This table covers 10 arsenic-doped crystals. For each crystal it gives the maximum gap near the Fermi level and distance to the site's neighbours. The values come from calculations with PBE+D3(BJ), run in GPAW.

```json
[
  {"crystal": "Mo2TeS3", "crystal structure": "P3m1", "defect": "As-doped, cell of 24 atoms", "max. gap near the Fermi level (eV)": 0.233, "mean distance to neighbours (Å)": 2.58},
  {"crystal": "WSeS", "crystal structure": "P-6m2", "defect": "As-doped, cell of 36 atoms", "max. gap near the Fermi level (eV)": 0.320, "mean distance to neighbours (Å)": 2.54},
  {"crystal": "WMoTe2Se2", "crystal structure": "P-6m2", "defect": "As-doped, cell of 24 atoms", "max. gap near the Fermi level (eV)": 0.337, "mean distance to neighbours (Å)": 2.55},
  {"crystal": "Bi2Sb2Se3S3", "crystal structure": "R3m", "defect": "As-doped, cell of 30 atoms", "max. gap near the Fermi level (eV)": 0.427, "mean distance to neighbours (Å)": 2.93},
  {"crystal": "WMoSe3S", "crystal structure": "P3m1", "defect": "As-doped, cell of 24 atoms", "max. gap near the Fermi level (eV)": 0.475, "mean distance to neighbours (Å)": 2.52},
  {"crystal": "W2SeS3", "crystal structure": "P3m1", "defect": "As-doped, cell of 24 atoms", "max. gap near the Fermi level (eV)": 0.493, "mean distance to neighbours (Å)": 2.55},
  {"crystal": "GaInSeS", "crystal structure": "R3m", "defect": "As-doped, cell of 28 atoms", "max. gap near the Fermi level (eV)": 0.582, "mean distance to neighbours (Å)": 2.45},
  {"crystal": "W3MoSe4S4", "crystal structure": "P-6m2", "defect": "As-doped, cell of 36 atoms", "max. gap near the Fermi level (eV)": 0.604, "mean distance to neighbours (Å)": 2.54},
  {"crystal": "Ga4SeS3", "crystal structure": "P3m1", "defect": "As-doped, cell of 32 atoms", "max. gap near the Fermi level (eV)": 0.715, "mean distance to neighbours (Å)": 2.41},
  {"crystal": "GaP", "crystal structure": "zinc blende", "defect": "As-doped, cell of 32 atoms", "max. gap near the Fermi level (eV)": 1.605, "mean distance to neighbours (Å)": 2.44}
]
```

As-doped Bi2Sb2Se3S3 has the largest distance to the site's neighbours in the table, at 2.93 Å. As-doped Ga4SeS3 has the smallest, at 2.41 Å. As a rule, a larger distance to the site's neighbours goes with a smaller maximum gap near the Fermi level in this table. As-doped Bi2Sb2Se3S3 and As-doped WSeS form an exception. As-doped Bi2Sb2Se3S3 has the larger distance to the site's neighbours of the two, with 2.93 Å against 2.54 Å. Its maximum gap near the Fermi level, however, is larger, with 0.427 eV against 0.320 eV. As-doped GaInSeS and As-doped GaP have nearly the same distance to the site's neighbours, 2.45 Å and 2.44 Å. Their maximum gap near the Fermi level differs clearly, with 0.582 eV against 1.605 eV. Of the crystals in the table, 3 contain gallium. For these, the distance to the site's neighbours averages 2.43 Å. For the rest, it averages 2.60 Å.